**Poisson's ratio, elastic constant C33 and density of crystals that contain nickel**

The table below lists 7 crystals that contain nickel with their Poisson's ratio, elastic constant C33 and density, all of them calculated with PBE in SIESTA.

```
crystal     structure  Poisson's ratio  C33 (GPa)  density (g/cm³)
NiCu2AuSn4       P3m1            0.328      151.5            9.010
NiRu           P4/mmm            0.301      325.0           10.691
FeNi           P4/mmm            0.309      254.5            8.429
VNiF              R3m            0.356      100.4            6.193
NiS         NiAs type            0.421      210.9            5.598
Li2NiH4        I4/mmm            0.298       76.1            2.184
NiO              R-3m            0.329      281.0            6.725
```

As far as this table goes, the Poisson's ratio and the density have no clear connection. NiS comes out with the highest Poisson's ratio in the table, 0.421, while Li2NiH4 has the lowest, 0.298. For NiRu and Li2NiH4 the Poisson's ratio barely differs (0.301, 0.298), whereas the density clearly does (10.691 g/cm³, 2.184 g/cm³).